Crystals that contain germanium: calculated density and mean nearest-neighbour distance

Using VASP 6.6.1 at the r2SCAN-L level, we have calculated the density and mean nearest-neighbour distance of 11 crystals that contain germanium. The results are collected in the table below.

```json
[
  {"crystal": "Ni3Ge", "structure": "Cu3Au type", "density (g/cm³)": 9.195, "mean nearest-neighbour distance (Å)": 2.5136},
  {"crystal": "HfTaGe", "structure": "I4/mmm", "density (g/cm³)": 13.067, "mean nearest-neighbour distance (Å)": 2.7502},
  {"crystal": "MnCo2Ge", "structure": "Heusler", "density (g/cm³)": 8.776, "mean nearest-neighbour distance (Å)": 2.4707},
  {"crystal": "WMoSiGe3", "structure": "Amm2", "density (g/cm³)": 9.809, "mean nearest-neighbour distance (Å)": 2.6495},
  {"crystal": "NbGe", "structure": "P2_13", "density (g/cm³)": 8.048, "mean nearest-neighbour distance (Å)": 2.6176},
  {"crystal": "GeO2", "structure": "P4_12_12", "density (g/cm³)": 4.047, "mean nearest-neighbour distance (Å)": 1.7578},
  {"crystal": "Mg2GeSnO6", "structure": "C2/m", "density (g/cm³)": 5.550, "mean nearest-neighbour distance (Å)": 1.9867},
  {"crystal": "W2SiGe", "structure": "Cmmm", "density (g/cm³)": 12.857, "mean nearest-neighbour distance (Å)": 2.5532},
  {"crystal": "NiGe", "structure": "CsCl type", "density (g/cm³)": 8.414, "mean nearest-neighbour distance (Å)": 2.5629},
  {"crystal": "MgGeO3", "structure": "Cmcm", "density (g/cm³)": 5.254, "mean nearest-neighbour distance (Å)": 1.9370},
  {"crystal": "TaGe", "structure": "P2_13", "density (g/cm³)": 12.504, "mean nearest-neighbour distance (Å)": 2.6079}
]
```

In broad terms, the mean nearest-neighbour distance tends to be larger where the density is higher. Ni3Ge and NbGe run counter to this tendency. The density of Ni3Ge (9.195 g/cm³) exceeds that of NbGe (8.048 g/cm³), whereas the mean nearest-neighbour distance of Ni3Ge (2.5136 Å) is smaller than that of NbGe (2.6176 Å). HfTaGe shows the largest mean nearest-neighbour distance of the set (2.7502 Å). At the other end lies GeO2, with 1.7578 Å.